On the volume per atom, Poisson's ratio, Debye temperature and bulk modulus of crystals of space group I4/mmm

The table below lists the volume per atom, Poisson's ratio, Debye temperature and bulk modulus of 6 crystals of space group I4/mmm, as they were calculated with SevenNet-0+D3(BJ) in SevenNet 0.13.0.

\begin{tabular}{lrrrr}
\hline
crystal & volume per atom (Å³) & Poisson's ratio & elastic Debye temperature (K) & bulk modulus (GPa) \\
\hline
Zr2N2O & 17.994 & 0.4127 & 312 & 132.18 \\
K2NiO2 & 19.723 & 0.3003 & 267 & 29.14 \\
Ba2Hf2S5O & 22.677 & 0.2884 & 308 & 82.97 \\
Rb2NiO2 & 22.478 & 0.3065 & 202 & 25.45 \\
Li3Cl2F & 13.880 & 0.2098 & 453 & 33.66 \\
Ba4Zr2HfPbO12 & 15.211 & 0.2571 & 456 & 143.54 \\
\hline
\end{tabular}

The bulk modulus and the Debye temperature went largely together: a higher bulk modulus usually came with a higher Debye temperature. An exception was found in Zr2N2O and Li3Cl2F. Although the bulk modulus was higher for Zr2N2O (132.18 GPa) than for Li3Cl2F (33.66 GPa), the Debye temperature of Zr2N2O was lower: 312 K against 453 K. The Debye temperature ranged from 202 K for Rb2NiO2 to 456 K for Ba4Zr2HfPbO12.